The table lists the distance to the site's neighbours, change in volume per atom and substitution energy of 13 silicon-doped crystals. All values were calculated with PET-OMat-S in UPET.

```
crystal     crystal structure                      defect  mean distance to neighbours (Å)  change in volume (%)  substitution energy (eV)
GaInTe2                I4/mcm  Si-doped, cell of 32 atoms                           2.5794                  0.38                     0.882
MgSe                rock salt  Si-doped, cell of 54 atoms                           2.7540                  0.52                     4.657
AlN                 rock salt  Si-doped, cell of 54 atoms                           1.9591                 -0.78                     1.804
In2Ge2O7                 C2/m  Si-doped, cell of 33 atoms                           1.8340                 -5.07                    -1.629
GaIn3As4                  R3m  Si-doped, cell of 32 atoms                           2.5002                  0.03                     0.967
PtS                  P4_2/mmc  Si-doped, cell of 32 atoms                           2.3268                  0.42                     1.058
Cu2GeS3                  Imm2  Si-doped, cell of 30 atoms                           2.1848                 -0.97                    -0.680
Y2PCl3                 P4/mmm  Si-doped, cell of 24 atoms                           2.8982                  1.54                     2.064
B6AsP5                     Cm  Si-doped, cell of 36 atoms                           2.0173                  0.62                     1.355
Ga2InAs3               Cmc2_1  Si-doped, cell of 24 atoms                           2.4463                 -0.06                     0.970
Ge2SnC                    R3m  Si-doped, cell of 28 atoms                           2.4257                 -0.56                    -0.023
Al4In2As5P               P3m1  Si-doped, cell of 36 atoms                           2.6850                 -0.08                     1.048
Li2GeO3                Cmc2_1  Si-doped, cell of 36 atoms                           1.6653                 -1.35                    -3.313
```

Of all entries, Si-doped Y2PCl3 shows the largest distance to the site's neighbours, 2.8982 Å. At the other end is Si-doped Li2GeO3, with 1.6653 Å. In most cases, where the change in volume per atom is larger, the distance to the site's neighbours is larger. Not all pairs follow the trend. Si-doped B6AsP5 has a larger change in volume per atom than Si-doped Al4In2As5P (0.62 % vs. -0.08 %). Its distance to the site's neighbours is smaller, though: 2.0173 Å vs. 2.6850 Å. Among the 4 crystals that contain germanium, the mean distance to the site's neighbours is 2.0274 Å. Among the others it is 2.4629 Å.

Each defect is neutral. Its energy counts atoms as exchanged with the pure elements.